**Work function and density of states near the Fermi level calculated for films with (0001) faces**

Using VASP with LDA, we computed the work function and density of states near the Fermi level of 8 films with (0001) faces, and the table reports the results. Relaxation of the crystal structures had been carried out earlier, with PBEsol.

| crystal | crystal structure | film | work function (eV) | DOS within 0.2 eV of the Fermi level (states/eV per atom) |
|---|---|---|---|---|
| ZrCu2P2(0001) | P-3m1 | 18.3 Å | 4.857 | 0.167 |
| Al3Cu2(0001) | P-3m1 | 20.0 Å | 4.438 | 0.303 |
| Fe3Sn(0001) | P6_3/mmc | 8.5 Å | 4.848 | 0.764 |
| NbSi2(0001) | P6_222 | 6.6 Å | 4.326 | 0.911 |
| Ti2O3(0001) | R-3c | 9.3 Å | 3.412 | 1.012 |
| ReW4(0001) | R-3m | 4.5 Å | 4.181 | 1.137 |
| Fe3Ge(0001) | P6_3/mmc | 4.2 Å | 5.089 | 1.251 |
| Rh(0001) | hcp | 10.8 Å | 5.617 | 1.660 |

The largest work function in the table belongs to Rh(0001) (5.617 eV), and the smallest to Ti2O3(0001) (3.412 eV). Sorting the crystals by density of states near the Fermi level does not bring any clear order into their work functions.